### Calculated band gaps of crystals that contain cadmium

This table gives calculated band gaps for 11 crystals that contain cadmium. The method is revPBE, and the program is SIESTA 5.4.2. Before these calculations, all structures were relaxed with a different method, PBEsol. The mean atomic mass is not a calculated result. It follows directly from the formula.

| crystal | structure | mean atomic mass (u) | band gap (eV) |
|---|---|---|---|
| Mg4CdO5 | Immm | 28.96 | 2.452 |
| CdTiO3 | R-3 | 41.65 | 3.138 |
| CdPbS2O6 | Pm | 47.97 | 2.692 |
| AlInCd3O6 | R3m | 52.28 | 0.163 |
| CsCdF3 | cubic perovskite | 60.46 | 3.609 |
| CdGeP2 | I-42d | 61.75 | 1.052 |
| TiZnCdSe4 | I-4 | 77.36 | 0.871 |
| SrGa2CdPd | P4/nmm | 89.18 | 0.000 |
| Cd3TeSeS | P3m1 | 95.98 | 0.314 |
| LuVCd | Fmm2 | 112.77 | 0.000 |
| CdHgTeS | R3m | 118.16 | 0.000 |

Among the 4 crystals that contain oxygen, the mean band gap is 2.111 eV. The other crystals give a mean of 0.835 eV. As a rule, though not without exceptions, a larger band gap goes with a lower mean atomic mass in this table. Compare CsCdF3 with Mg4CdO5: a larger band gap for CsCdF3 (3.609 eV against 2.452 eV) comes with a higher mean atomic mass (60.46 u against 28.96 u).